Below are 18 crystals of space group P4/mmm that contain chlorine. The columns give their mean nearest-neighbour distance, formation energy and density. These values come from PET-OMat-S calculations in UPET 0.3.1. Unlike the other values, the mean atomic mass is not computed. It comes from the formula alone.

<table>
<tr><th>crystal</th><th>mean atomic mass (u)</th><th>mean nearest-neighbour distance (Å)</th><th>formation energy (eV/atom)</th><th>density (g/cm³)</th></tr>
<tr><td>RbKCl2</td><td>48.9</td><td>3.2783</td><td>−2.0880</td><td>2.301</td></tr>
<tr><td>Cs3K2Cl5</td><td>65.4</td><td>3.4917</td><td>−2.0399</td><td>3.225</td></tr>
<tr><td>K2BrCl</td><td>48.4</td><td>3.2801</td><td>−1.9784</td><td>2.277</td></tr>
<tr><td>Cs2CdPbCl6</td><td>79.8</td><td>2.9328</td><td>−1.6722</td><td>3.913</td></tr>
<tr><td>CsRbPb2Cl6</td><td>84.5</td><td>3.0895</td><td>−1.6686</td><td>3.748</td></tr>
<tr><td>Ca2SnPCl3</td><td>48.0</td><td>2.8217</td><td>−1.6442</td><td>2.917</td></tr>
<tr><td>Rb2AlTlCl6</td><td>61.5</td><td>2.7693</td><td>−1.5764</td><td>3.118</td></tr>
<tr><td>CsSnBr2Cl</td><td>89.4</td><td>3.1207</td><td>−1.4534</td><td>3.775</td></tr>
<tr><td>Cs2CdPbBr5Cl</td><td>102.0</td><td>3.0650</td><td>−1.4398</td><td>4.398</td></tr>
<tr><td>Cs2Sn2IBr4Cl</td><td>98.5</td><td>3.1550</td><td>−1.3620</td><td>3.921</td></tr>
<tr><td>CsSnIBrCl</td><td>98.8</td><td>3.1521</td><td>−1.3400</td><td>3.877</td></tr>
<tr><td>CsSnI2Cl</td><td>108.2</td><td>3.2306</td><td>−1.2500</td><td>3.997</td></tr>
<tr><td>MnCrTl2Cl6</td><td>72.8</td><td>2.6970</td><td>−1.1918</td><td>4.763</td></tr>
<tr><td>Li4BN2Cl</td><td>12.8</td><td>1.8836</td><td>−0.9277</td><td>1.239</td></tr>
<tr><td>LiCuCl2</td><td>35.3</td><td>2.7973</td><td>−0.8639</td><td>3.483</td></tr>
<tr><td>MgVPCl</td><td>35.4</td><td>2.5196</td><td>−0.5119</td><td>3.299</td></tr>
<tr><td>MgCuPCl</td><td>38.6</td><td>2.4364</td><td>−0.4333</td><td>3.628</td></tr>
<tr><td>CuAgCl2</td><td>60.6</td><td>2.6865</td><td>−0.4096</td><td>5.135</td></tr>
</table>

Of all crystals here, CuAgCl2 has the highest formation energy. Its value is −0.4096 eV/atom. The lowest formation energy is that of RbKCl2, at −2.0880 eV/atom. The formation energy mostly falls as the mean nearest-neighbour distance grows. A few crystals may break this pattern.

An exception: CsSnI2Cl has a mean nearest-neighbour distance of 3.2306 Å, above the 2.9328 Å of Cs2CdPbCl6. Its formation energy, −1.2500 eV/atom, is higher than the −1.6722 eV/atom of Cs2CdPbCl6. CsSnIBrCl and Ca2SnPCl3 are also an exception. CsSnIBrCl has the larger mean nearest-neighbour distance, with 3.1521 Å against 2.8217 Å. Yet its formation energy is higher, with −1.3400 eV/atom against −1.6442 eV/atom. Compare MnCrTl2Cl6 with CuAgCl2. Their mean nearest-neighbour distances are close, 2.6970 Å and 2.6865 Å. Their formation energies are not, −1.1918 eV/atom and −0.4096 eV/atom. Split the table by whether the crystals contain copper. The 3 that do have a mean formation energy of −0.5689 eV/atom. The rest have −1.4763 eV/atom.